# Screening crystals of three elements by densities of states near the Fermi level

The table below lists the densities of states near the Fermi level of 18 crystals of three elements, calculated with MS2 in GPAW 26.7.0. The structures were not relaxed with the method used for these calculations. They come from an earlier relaxation with PBEsol. The mean atomic mass column needs no calculation, since it is fixed by the formula of each crystal.

| crystal | structure | DOS within 0.2 eV of the Fermi level (states/eV per atom) | mean atomic mass (u) |
|---|---|---|---|
| CeNiAs | P6_3/mmc | 1.51 | 91.2 |
| HfInRh2 | Heusler | 0.84 | 124.8 |
| NbNiSi | half-Heusler | 0.83 | 59.9 |
| Ti3TlC | Pm-3m | 0.75 | 72.0 |
| NbVNi6 | C2/m | 0.53 | 62.0 |
| BeGaPt2 | Heusler | 0.45 | 117.2 |
| ZrVC2 | P4/mmm | 0.45 | 41.5 |
| ZrTaGe2 | Pmm2 | 0.44 | 104.4 |
| HfTiGe2 | Amm2 | 0.41 | 92.9 |
| GaCo2Re | Heusler | 0.40 | 93.4 |
| HfVSe4 | Cmmm | 0.36 | 90.9 |
| CuAgAu | I4mm | 0.30 | 122.8 |
| LaCu2Si2 | I4/mmm | 0.27 | 64.4 |
| Ti2TaC3 | P-3m1 | 0.24 | 52.1 |
| CaCuO2 | P4/mmm | 0.17 | 33.9 |
| TaNbP2 | Pmm2 | 0.16 | 84.0 |
| LuCuSn | P6_3mc | 0.15 | 119.1 |
| ZrCu2P2 | P-3m1 | 0.13 | 56.1 |

The highest density of states near the Fermi level in the table, 1.51 states/eV per atom, is found for CeNiAs. At the other end, ZrCu2P2 has the lowest density of states near the Fermi level, 0.13 states/eV per atom. We see no consistent pattern linking density of states near the Fermi level to mean atomic mass among these crystals.